Here 8 crystals that contain titanium are set out with their birefringence and Debye temperature. None of these figures is measured: each was computed with PBE in VASP 6.6.1.

<table>
<tr><th>crystal</th><th>structure</th><th>birefringence, extraordinary less ordinary index</th><th>elastic Debye temperature (K)</th></tr>
<tr><td>SrTi2PbO6</td><td>P4mm</td><td>-0.1643</td><td>369</td></tr>
<tr><td>TiO2</td><td>I4_1/amd</td><td>-0.1069</td><td>565</td></tr>
<tr><td>HfTiPb2O6</td><td>P4mm</td><td>-0.0904</td><td>310</td></tr>
<tr><td>Sr2HfTiO6</td><td>P4mm</td><td>-0.0775</td><td>512</td></tr>
<tr><td>BaSr2Ti2SnO9</td><td>P3m1</td><td>-0.0251</td><td>577</td></tr>
<tr><td>Ba3Zr2TiO9</td><td>P-3m1</td><td>-0.0028</td><td>537</td></tr>
<tr><td>HfTiPb2O6</td><td>Fm-3m</td><td>0.0000</td><td>385</td></tr>
<tr><td>TiO2</td><td>P3_221</td><td>0.0365</td><td>317</td></tr>
</table>

No crystal in the table exceeds the Debye temperature of BaSr2Ti2SnO9, which is 577 K, and none falls below that of HfTiPb2O6 (P4mm), which is 310 K. In this table there is no clear relation between the Debye temperature and the birefringence.

It should be borne in mind that such calculations cannot tell us whether every one of these crystals can be made. Some exist only on paper.